Calculated values of the substitution energy and density of states near the Fermi level are given below for 11 silicon-doped crystals. They were obtained with PBEsol, using Quantum ESPRESSO.

```
crystal     crystal structure                      defect  substitution energy (eV)  DOS within 0.4 eV of the Fermi level (states/eV per atom)
Al2Mo3C                P4_132  Si-doped, cell of 24 atoms                      1.22                                                       0.63
FeNiAs4                  R-3m  Si-doped, cell of 24 atoms                     −0.26                                                       0.55
HfWO4                    Cmmm  Si-doped, cell of 24 atoms                     −2.84                                                       0.50
WMoC                    I-4m2  Si-doped, cell of 30 atoms                      3.79                                                       0.45
Ti4Al2CN                P-3m1  Si-doped, cell of 32 atoms                     −0.43                                                       0.42
Al4CuRu                  R-3m  Si-doped, cell of 24 atoms                     −0.46                                                       0.38
Zn2AuPtGe2                R3m  Si-doped, cell of 24 atoms                     −0.09                                                       0.37
Al4In2As5P               P3m1  Si-doped, cell of 36 atoms                      0.92                                                       0.33
Al4CuPt3                   R3  Si-doped, cell of 32 atoms                      1.04                                                       0.25
Zr2CS                P6_3/mmc  Si-doped, cell of 32 atoms                      2.17                                                       0.22
In2SbAs                   R3m  Si-doped, cell of 28 atoms                      0.90                                                       0.14
```

The values of the substitution energy extend from −2.84 eV, obtained for Si-doped HfWO4, up to 3.79 eV, obtained for Si-doped WMoC. No clear relation between the density of states near the Fermi level and the substitution energy can be discerned in this table. A mean substitution energy of 1.69 eV is obtained for the 4 crystals that contain carbon, as compared with −0.11 eV for the others.